**Calculated ionisation energy, band gap and electron affinity of films with (010) faces that contain sulfur**

The table below lists 10 films with (010) faces that contain sulfur with their ionisation energy, band gap and electron affinity, all calculated with HSE06 in VASP. All calculations start from structures relaxed with PBEsol.

| crystal | crystal structure | film | ionisation energy (eV) | band gap (eV) | electron affinity (eV) |
|---|---|---|---|---|---|
| ZnCd3Se2S2(010) | Cm | 10.3 Å | 6.5 | 2.73 | 3.8 |
| Mg2SeS(010) | Pmmn | 5.3 Å | 5.9 | 3.39 | 2.5 |
| PdSeS(010) | P2_1/c | 5.7 Å | 5.8 | 1.32 | 4.5 |
| Cu2GeS3(010) | Cc | 16.7 Å | 5.8 | 1.41 | 4.4 |
| SnS(010) | Pnma | 8.1 Å | 5.5 | 1.69 | 3.8 |
| CuAgS(010) | Cmcm | 13.5 Å | 5.5 | 1.14 | 4.3 |
| Ru2Te3S(010) | – | 13 Å, S at the surface | 5.3 | 0.66 | 4.6 |
| Ga10Hg5Se6S4(010) | – | 9 Å, S at the surface | 5.3 | 1.38 | 3.9 |
| Ge3Te2S(010) | Cm | 4.0 Å | 5.0 | 1.19 | 3.8 |
| Mg2SnS3(010) | Immm | 11.0 Å | 4.7 | 2.34 | 2.4 |

As a rule of thumb for this table, the larger the electron affinity, the smaller the band gap, although the trend is not strict. The trend does not hold for Cu2GeS3(010) and Ge3Te2S(010). The electron affinity is 4.4 eV for Cu2GeS3(010) and 3.8 eV for Ge3Te2S(010), while the band gap is 1.41 eV for Cu2GeS3(010), which is larger than the 1.19 eV of Ge3Te2S(010). PdSeS(010) is another exception: its electron affinity is larger than that of CuAgS(010) (4.5 eV against 4.3 eV), yet its band gap is larger (1.32 eV against 1.14 eV). Of all the crystals listed, Ru2Te3S(010) has the largest electron affinity at 4.6 eV, while Mg2SnS3(010) has the smallest at 2.4 eV.